**Crystals of space group Immm: calculated Poisson's ratio and maximum zone-centre phonon frequency without LO shift**

For 10 crystals of space group Immm, Poisson's ratio and maximum zone-centre phonon frequency without LO shift were computed using PBEsol in Quantum ESPRESSO, and the results are collected below.

| crystal | Poisson's ratio | max. phonon at Γ, no LO shift (cm⁻¹) |
|---|---|---|
| Si3SnO8 | 0.2569 | 913 |
| NaO | 0.2775 | 861 |
| SiGe3O8 | 0.2510 | 848 |
| NiW2B2 | 0.2509 | 653 |
| TiNb2C3 | 0.2140 | 651 |
| K2PdO2 | 0.3789 | 516 |
| Ca2MgS3 | 0.2320 | 280 |
| VNi2 | 0.3169 | 279 |
| Ca5Se4S | 0.2260 | 265 |
| MgPb2S3 | 0.2915 | 249 |

No clear relation between Poisson's ratio and maximum zone-centre phonon frequency without LO shift shows up in this table. Of all entries, K2PdO2 has the highest Poisson's ratio (0.3789) and TiNb2C3 the lowest (0.2140).